Calculated values for crystals that contain magnesium, volume per atom, band gap and formation energy

The following table gives calculated volume per atom, band gap and formation energy for 9 crystals that contain magnesium. The calculations used PBEsol and were carried out in VASP 6.6.1.

```
crystal      structure  volume per atom (Å³)  band gap (eV)  formation energy (eV/atom)
Mg6SnSb           Amm2                  23.0            0.0                      −0.113
Mg5Cd            P-62m                  21.6            0.0                      −0.049
CaMg2         P6_3/mmc                  27.6            0.0                      −0.119
Na2Mg2GeSe        Pmm2                  26.8            0.0                      −0.371
MgCd3HgS5          R3m                  24.5            0.7                      −0.686
MgTiAs2S6           R3                  20.6            1.0                      −0.702
MgZn3CdSe5        Imm2                  24.2            1.2                      −0.740
Ca8MgCdSe10       P3m1                  30.0            1.2                      −1.654
Mg3Zn2Se2S3        R3m                  22.5            2.0                      −1.105
```

Sorting by band gap and by formation energy gives broadly opposite orders, since crystals with a larger band gap tend to have a lower formation energy. A counterexample: Mg3Zn2Se2S3 (band gap 2.0 eV, formation energy −1.105 eV/atom) and Ca8MgCdSe10 (band gap 1.2 eV, formation energy −1.654 eV/atom). The band gap of Mg3Zn2Se2S3 is larger, yet its formation energy is higher.

As a rule, PBEsol underestimates band gaps compared with measurement.